Calculated with r2SCAN in the unnamed plane-wave code, the effective electron mass, mean nearest-neighbour distance and minimum direct gap of 16 crystals of space group C2 are set out below. The column of mean atomic mass follows directly from each formula rather than from the calculations.

```
crystal        mean atomic mass (u)  electron mass (mₑ)  mean nearest-neighbour distance (Å)  minimum direct gap (eV)
In2Cu2Te3S                     96.4                 0.1                               2.4692                      0.4
In2Ag2SeS3                     77.6                 0.1                               2.5129                      0.7
AlGaCu2Te2Se2                  79.6                 0.1                               2.4732                      0.9
Cd3Cu2Sn3O8                    59.3                 0.5                               1.9903                      0.9
NaLiIn4Ag2S8                   60.1                 0.2                               2.4958                      1.6
In2Au2SeS3                     99.8                 0.5                               2.4001                      1.8
Zr4Se7S                        79.1                 0.9                               2.5060                      1.9
Zn6TeS5                        56.7                 0.2                               2.3586                      2.2
Al2Ag2SeS3                     55.6                 0.2                               2.3509                      2.3
Al2Au2SeS3                     77.9                 0.3                               2.3120                      2.6
AlGaP2S8                       34.6                 0.8                               2.0838                      2.7
K4TiCO6                        26.0                 0.6                               1.8906                      4.3
Li2TaNbO6                      38.4                 2.0                               1.9754                      4.3
LaYSi2O7                       36.0                 0.6                               1.7521                      5.4
YAlSi2O7                       25.8                 0.5                               1.6969                      5.7
GeC2O6                         21.4                 0.8                               1.4152                      5.7
```

Of the crystals listed, In2Ag2SeS3 has the largest mean nearest-neighbour distance (2.5129 Å) and GeC2O6 the smallest mean nearest-neighbour distance (1.4152 Å). Where the minimum direct gap is larger, the mean nearest-neighbour distance is generally smaller. The tendency does not hold for Zn6TeS5 and Cd3Cu2Sn3O8. Here the crystal with the larger minimum direct gap, Zn6TeS5 (2.2 eV against 0.9 eV), has the larger mean nearest-neighbour distance (2.3586 Å against 1.9903 Å).